**Calculated lattice thermal conductivity at 300 K and effective electron mass for crystals of three elements**

The lattice thermal conductivity at 300 K and effective electron mass shown here for 10 crystals of three elements come from r2SCAN calculations run in the unnamed code.

```
crystal    structure  lattice thermal conductivity at 300 K (W/(m K))  electron mass (mₑ)
Al4Sb3As        Amm2                                               42               0.155
Al2In3As5        R3m                                               18               0.060
MgHgTe2         P3m1                                                2               0.068
MgZn5Te6        Pmm2                                               13               0.128
Ga5InP6         P3m1                                               50               0.194
MgHg2S3         Imm2                                                1               0.129
Zr3Ge3N8        R-3m                                                6               0.549
ZnCdSe2         P3m1                                                4               0.108
SiGe5N8         R-3m                                               50               0.385
HfTi3O8         C222                                                4               0.734
```

The 3 crystals that contain magnesium have a mean lattice thermal conductivity at 300 K of 5 W/(m K), the others one of 25 W/(m K). There is no clear link between lattice thermal conductivity at 300 K and effective electron mass among these crystals.